Films with (11-20) faces: mean nearest-neighbour distance and surface energy

Calculated mean nearest-neighbour distance and surface energy are tabulated for 10 films with (11-20) faces. Calculations were done with PET-OMat-S+D3(BJ) in UPET.

| crystal | crystal structure | film | mean nearest-neighbour distance (Å) | surface energy (J/m²) |
|---|---|---|---|---|
| ZnGeN2(11-20) | R3m | 9.6 Å | 1.859 | 1.50 |
| MgZn3O4(11-20) | P3m1 | 6.5 Å | 1.923 | 1.32 |
| Ga3AsP2(11-20) | P3m1 | 5.8 Å | 2.368 | 0.97 |
| AlAs(11-20) | wurtzite | 6.0 Å | 2.439 | 0.91 |
| Al3SbAs2(11-20) | P3m1 | 8.3 Å | 2.481 | 0.81 |
| AlInAsP(11-20) | R3m | 10.1 Å | 2.436 | 0.75 |
| In3As2P(11-20) | P3m1 | 6.5 Å | 2.600 | 0.72 |
| Ba2SO(11-20) | R-3m | 8.3 Å | 2.651 | 0.57 |
| GaInSb2(11-20) | P3m1 | 4.5 Å | 2.684 | 0.49 |
| MgZnSe2(11-20) | P3m1 | 4.1 Å | 2.431 | 0.49 |

Where the mean nearest-neighbour distance is larger, the surface energy is usually lower. Against this trend, the surface energy of Al3SbAs2(11-20) (0.81 J/m²) is higher than that of MgZnSe2(11-20) (0.49 J/m²), even though the mean nearest-neighbour distance of Al3SbAs2(11-20) (2.481 Å) is larger than that of MgZnSe2(11-20) (2.431 Å). Of all entries, GaInSb2(11-20) has the largest mean nearest-neighbour distance (2.684 Å) and ZnGeN2(11-20) the smallest (1.859 Å).